# Calculated substitution energy and change in volume per atom of point defects in crystals that contain silicon

The following table gives calculated values for the substitution energy and change in volume per atom of 16 point defects in crystals that contain silicon. All values come from PET-OMat-S calculations performed in UPET.

```
crystal  crystal structure                                                             defect  substitution energy (eV)  change in volume (%)
W2Si3Ge             I4_1md                                         Sn-doped, cell of 24 atoms                       1.9                 2.869
SiGe                 P-6m2                                          P-doped, cell of 36 atoms                       0.1                -0.151
NbSiAs              P4/nmm                                         Ta-doped, cell of 24 atoms                       0.3                -0.044
NbSiC2              P6_3mc                                         Sb-doped, cell of 32 atoms                       2.7                 0.760
WSiC2                  R3m                                          V-doped, cell of 28 atoms                      -0.7                -0.651
Si7Ge                   R3                                         Sb-doped, cell of 32 atoms                       0.4                 1.524
TiSiC2                P3m1                                          B-doped, cell of 36 atoms                       2.6                -2.003
WSi2                I4/mmm                                         Rh-doped, cell of 48 atoms                       1.7                 0.623
Mo3Si                Pm-3n                                         Al-doped, cell of 32 atoms                       0.3                 0.406
NbSi2               P6_422                                         Ta-doped, cell of 27 atoms                       0.2                -0.093
Zr5Si3            P6_3/mcm                                         Nb-doped, cell of 32 atoms                       0.1                -0.813
Si5Ge2                 R3m                                          B-doped, cell of 42 atoms                       0.6                -1.927
CoNiSi4             P4/mmm                                         Cu-doped, cell of 24 atoms                       1.5                 1.150
CoSi2                 R-3m  Pd-doped, −1% biaxial strain in the (111) plane, cell of 24 atoms                       0.7                 2.469
HfTiSiC             Pmc2_1                                          B-doped, cell of 32 atoms                      -1.3                 0.610
ZrSiC2                P3m1                                          P-doped, cell of 36 atoms                      -1.6                 2.231
```

At the upper end of the range of substitution energies stands Sb-doped NbSiC2 with 2.7 eV, and at the lower end P-doped ZrSiC2 with -1.6 eV. Knowing the substitution energy of a crystal in the table gives little indication of its change in volume per atom.